**Crystals that contain lithium: mean nearest-neighbour distances**

This page collects calculated mean nearest-neighbour distances for 10 crystals that contain lithium. The calculations used r2SCAN in the unnamed code. The column for mean atomic mass comes from the formula alone.

```
crystal             mean atomic mass (u)  mean nearest-neighbour distance (Å)
LiAu2Sn2Pb (R3m)                     141                                2.770
LiAuSb (P4_2/mmc)                    109                                2.791
LiHg (CsCl type)                     104                                2.854
Cs2LiLaBr6 (Fm-3m)                    89                                3.012
LiSbSe2 (I4_1/amd)                    72                                2.829
LiSbSe2 (P4/mmm)                      72                                2.762
LiYGe (P6_3mc)                        56                                2.713
Li2NbVO6 (R3)                         25                                1.839
Li4ClF3 (Pm-3m)                       15                                2.193
Li2F (CdI2 type)                      11                                2.015
```

Of all entries, Cs2LiLaBr6 has the largest mean nearest-neighbour distance, 3.012 Å. Li2NbVO6 has the smallest one, 1.839 Å. A larger mean nearest-neighbour distance mostly goes with a higher mean atomic mass here. Compare Cs2LiLaBr6 (mean nearest-neighbour distance 3.012 Å, mean atomic mass 89 u) with LiAu2Sn2Pb (mean nearest-neighbour distance 2.770 Å, mean atomic mass 141 u). Here the crystal with the larger mean nearest-neighbour distance has the lower mean atomic mass. LiAu2Sn2Pb and LiSbSe2 (P4/mmm) have nearly the same mean nearest-neighbour distance, 2.770 Å and 2.762 Å. Their mean atomic mass differs clearly: 141 u against 72 u.